## Lattice parameter a and density of crystals with the cubic perovskite structure

For 10 crystals with the cubic perovskite structure, the lattice parameter a and density were calculated with rigid-ion Morse in LAMMPS, and the results are collected below. Unlike the other columns, the mean atomic mass is not calculated but taken from the chemical formula.

```
crystal,mean atomic mass (u),a (Å),density (g/cm³)
CaSiO3,23.23,3.64,3.993
ScAlO3,23.99,3.68,4.001
GdAlO3,46.45,3.78,7.145
NdAlO3,43.84,3.80,6.642
MgTiO3,24.03,3.81,3.606
SrGeO3,41.65,3.83,6.165
BaSiO3,42.68,3.84,6.249
SrTiO3,36.70,3.92,5.048
MgSnO3,38.20,4.00,4.972
CaZrO3,35.86,4.12,4.244
```

The lattice parameter a ranges from 3.64 Å for CaSiO3 up to 4.12 Å for CaZrO3. Knowing the mean atomic mass of one of these crystals tells us little about its lattice parameter a.